## Table of maximum gap near the Fermi level and maximum atomic spin moment for point defects in crystals that contain caesium

Using VASP 6.6.1, I obtained the maximum gap near the Fermi level and maximum atomic spin moment of 7 point defects in crystals that contain caesium at the PBE0 level. These calculated values are listed in the table. I took the crystal structures from earlier relaxations performed with PBEsol.

```
crystal      crystal structure                                      defect  max. gap near the Fermi level (eV)  max. spin moment of an atom (μB)
CsHgSb                P6_3/mmc                  Ge-doped, cell of 24 atoms                                1.12                               0.5
Cs2TiCl6                 Fm-3m                   O-doped, cell of 36 atoms                                3.04                               0.4
CsF                  rock salt                Cs vacancy, cell of 31 atoms                                7.44                               0.1
Cs2AgBiF6                Fm-3m                  Pb-doped, cell of 40 atoms                                3.36                               0.1
Cs2Mg2I3Br3              P-6m2  Cs vacancy (site 2 of 2), cell of 29 atoms                                4.42                               0.1
CsRbSnI6                 F-43m                  Sb-doped, cell of 36 atoms                                1.42                               0.0
Cs2PtI6                  Fm-3m                Cs vacancy, cell of 35 atoms                                1.00                               0.0
```

In this set, the maximum gap near the Fermi level is largest for the Cs vacancy in CsF and smallest for the Cs vacancy in Cs2PtI6, at 7.44 eV and 1.00 eV respectively. The maximum atomic spin moment and the maximum gap near the Fermi level show no consistent relation across these crystals.